## Crystals of space group Imm2 compared by density, Young's modulus, bulk modulus and volume per atom

We calculated the density, Young's modulus, bulk modulus and volume per atom of 11 crystals of space group Imm2 with PBE. The calculations used the unnamed code. The table gives the results.

| crystal | density (g/cm³) | Young's modulus (GPa) | bulk modulus (GPa) | volume per atom (Å³) |
|---|---|---|---|---|
| Ti4MoCN4 | 6.030 | 421.99 | 283.51 | 9.79 |
| YTiAl2O6 | 4.754 | 192.54 | 182.88 | 10.02 |
| Ta3WMoC5 | 13.439 | 492.51 | 332.98 | 10.91 |
| Al2GaAsN2 | 4.453 | 170.05 | 124.48 | 14.08 |
| Hf3Pb3N8 | 10.208 | 173.16 | 149.94 | 14.75 |
| Nb2AsP | 7.186 | 252.53 | 174.31 | 16.85 |
| In5AsN4 | 6.449 | 107.27 | 98.25 | 18.15 |
| Al2InP3 | 3.215 | 104.36 | 74.63 | 22.53 |
| ZnHg2Te3 | 6.878 | 40.40 | 36.73 | 34.18 |
| Cs3Rb2Ca2As3 | 3.695 | 25.20 | 17.33 | 39.30 |
| CsKBa4As2Br4 | 4.042 | 24.90 | 19.86 | 40.76 |

In most cases, a larger volume per atom goes with a lower bulk modulus. Compare Nb2AsP with Al2GaAsN2. The volume per atom of Nb2AsP is larger, at 16.85 Å³ against 14.08 Å³. But its bulk modulus is higher, at 174.31 GPa against 124.48 GPa.